### Crystals that contain zirconium: computed effective electron mass, volume per atom, density and effective hole mass

We calculate the effective electron mass, volume per atom, density and effective hole mass of 12 crystals that contain zirconium with r2SCAN, using VASP, and collect the results in the table below.

| crystal | structure | electron mass (mₑ) | volume per atom (Å³) | density (g/cm³) | hole mass (mₑ) |
|---|---|---|---|---|---|
| ZrGe2O6 | Immm | 0.3 | 10.0 | 6.13 | 1.58 |
| Zr2InAgO6 | I-42m | 0.3 | 12.9 | 6.44 | 2.26 |
| ZrHfSn2O8 | P2_1 | 0.4 | 12.4 | 7.08 | 1.72 |
| ZrSn2Pb3O9 | Amm2 | 0.5 | 14.1 | 8.58 | 0.99 |
| Ca2ZrSnS6 | P2_1/c | 0.5 | 22.3 | 3.60 | 0.63 |
| Zr2SiSnO8 | Imm2 | 0.6 | 11.4 | 5.56 | 1.73 |
| ZrHfSi2O8 | Immm | 0.6 | 10.2 | 6.16 | 1.68 |
| ZrHfSN2 | Cm | 0.6 | 14.1 | 7.75 | 0.49 |
| MgZrS3 | Cm | 0.6 | 21.9 | 3.20 | 1.31 |
| ZrSnS4 | Pc | 0.6 | 21.3 | 4.40 | 0.64 |
| BaZr2PbO6 | Amm2 | 0.7 | 14.8 | 6.99 | 0.85 |
| ZrPdGe | half-Heusler | 0.7 | 19.2 | 7.77 | 0.47 |

In most cases a larger effective hole mass comes with a smaller volume per atom. MgZrS3 departs from this tendency. Its effective hole mass is larger than that of ZrHfSN2 (1.31 mₑ against 0.49 mₑ), but its volume per atom is larger (21.9 Å³ against 14.1 Å³). The volume per atom spans from 10.0 Å³ for ZrGe2O6 to 22.3 Å³ for Ca2ZrSnS6.